Films that contain aluminium and their band gap, ionisation energy and electron affinity

This table collects band gap, ionisation energy and electron affinity for 14 films that contain aluminium, each calculated with PBE in VASP.

\begin{tabular}{lrrrrr}
\hline
crystal & crystal structure & film & band gap (eV) & ionisation energy (eV) & electron affinity (eV) \\
\hline
TaAlO4(110) & C2/m & 3.6 Å & 4.169 & 7.3 & 3.1 \\
Al5InN6(10-10) & P31m & 14.4 Å & 2.436 & 6.0 & 3.6 \\
Al4InAs2P3(010) & Cm & 4.0 Å & 2.035 & 5.7 & 3.7 \\
AlIn2P3(11-20) & P3m1 & 4.1 Å & 2.013 & 5.6 & 3.6 \\
Al3Ga2As3P2(100) & Imm2 & 4.0 Å & 1.928 & 5.6 & 3.7 \\
AlGa2InAs4(11-20) & R3m & 4.1 Å & 1.688 & 5.3 & 3.6 \\
GaAlP2(010) & Pmc2\_1 & 13.4 Å & 1.395 & 5.5 & 4.1 \\
Al5SbAsP3(100) & – & 8 Å, Sb at the surface & 1.226 & 5.4 & 4.2 \\
Al2GaIn2As5(11-20) & R3m & 8.4 Å & 1.173 & 5.1 & 3.9 \\
AlGa2As3(100) & Imm2 & 8.1 Å & 1.111 & 5.1 & 4.0 \\
Al3In2N5(11-20) & – & 8 Å, In at the surface & 0.912 & 4.9 & 4.0 \\
Al4Sb2AsP(11-20) & R3m & 8.4 Å & 0.903 & 5.1 & 4.2 \\
Al3GaSb2P2(11-20) & R3m & 10.4 Å & 0.628 & 5.0 & 4.3 \\
Al2Ga2InSb5(100) & Imm2 & 6.7 Å & 0.192 & 4.7 & 4.6 \\
\hline
\end{tabular}

At the top of the range in electron affinity stands Al2Ga2InSb5(100) with 4.6 eV. At the bottom stands TaAlO4(110) with 3.1 eV. As a rule, the entries with a larger band gap are those with a smaller electron affinity. Compare Al5SbAsP3(100) with Al3In2N5(11-20). Al5SbAsP3(100) has the larger band gap, 1.226 eV against 0.912 eV, and still its electron affinity of 4.2 eV is larger than the 4.0 eV of Al3In2N5(11-20). Averaged over the 4 crystals that contain antimony, the electron affinity is 4.3 eV. The remaining crystals average 3.7 eV.